Using r2SCAN+D3(BJ) in the unnamed plane-wave code, we computed the refractive index and minimum direct gap of 8 crystals that contain gallium. The table summarizes these results. Before computing these properties, we relaxed each structure with r2SCAN.

\begin{tabular}{lrrr}
\hline
crystal & structure & long-wavelength refractive index & minimum direct gap (eV) \\
\hline
Al3GaO6 & R-3 & 1.776 & 5.807 \\
Al2GaInO6 & Cm & 1.899 & 3.215 \\
NbGa2SbO8 & Cm & 1.998 & 3.439 \\
TaNbGa2O8 & P2 & 2.197 & 3.875 \\
LiGaSiSe4 & I-4 & 2.331 & 3.215 \\
GaAgSiSe4 & I-4 & 2.557 & 2.345 \\
GaCuSiSe4 & I-4 & 2.734 & 1.881 \\
GaAuSiSe4 & I-4 & 2.811 & 1.580 \\
\hline
\end{tabular}

GaAuSiSe4 has the highest refractive index in the table, at 2.811. Al3GaO6 has the lowest, at 1.776. We observe an inverse trend between the refractive index and the minimum direct gap. Exceptions may occur. TaNbGa2O8 and Al2GaInO6 run against this trend. TaNbGa2O8 has the higher refractive index (2.197 against 1.899). Yet its minimum direct gap is larger (3.875 eV against 3.215 eV). Moving one element down its group gives GaCuSiSe4 2.734, GaAgSiSe4 2.557, GaAuSiSe4 2.811. The refractive index is not monotonic along this series. The results say nothing about whether all of these crystals can be made. Several may exist only on paper.